The table below lists lattice parameter a and minimum direct gap for 9 crystals with the rock-salt structure, all calculated with r2SCAN+D3(BJ) in GPAW 26.7.0.

| crystal | a (Å) | minimum direct gap (eV) |
|---|---|---|
| CaS | 5.6708 | 3.635 |
| LiF | 4.0044 | 10.208 |
| CaO | 4.7858 | 4.611 |
| AlN | 4.0305 | 6.636 |
| NaF | 4.5782 | 7.339 |
| BaS | 6.4111 | 2.635 |
| CaSe | 5.9056 | 3.456 |
| SrTe | 6.6651 | 2.890 |
| CaTe | 6.3433 | 3.049 |

The lattice parameter a and the minimum direct gap mostly move in opposite directions in this table. Compared with AlN, NaF has a larger lattice parameter a, 4.5782 Å against 4.0305 Å. Even so, its minimum direct gap of 7.339 eV is larger than that of AlN, 6.636 eV. Close in lattice parameter a at 4.0044 Å and 4.0305 Å, LiF and AlN stand well apart in minimum direct gap, at 10.208 eV and 6.636 eV.